# Comparing band gaps across crystals that contain selenium

Below are 8 crystals that contain selenium. Their band gaps come from calculations with optB88-vdW in Quantum ESPRESSO 7.5. The crystal structures were relaxed with PBEsol before these calculations. The mean atomic mass is fixed by the formula. The calculations do not change it.

| crystal | structure | mean atomic mass (u) | band gap (eV) |
|---|---|---|---|
| ScInSeS2 | P2/m | 60.6 | 0.0 |
| ScInTe2Se | P2/m | 98.8 | 0.0 |
| Mg2Zn2Te3Se | R3m | 80.1 | 0.6 |
| Cd3TeSeS | Imm2 | 96.0 | 0.4 |
| BiSbTe2Se | Cm | 133.0 | 0.0 |
| CdPbTeSe | P3m1 | 131.5 | 0.6 |
| Sr4GeTe4Se | R3m | 101.2 | 1.0 |
| K3BaSe2Cl | P4/mmm | 64.0 | 0.8 |

The band gap does not tell us much about the mean atomic mass in this table. There is no clear pattern.

These calculations do not show whether all of these crystals can be made. Some of them exist only on paper.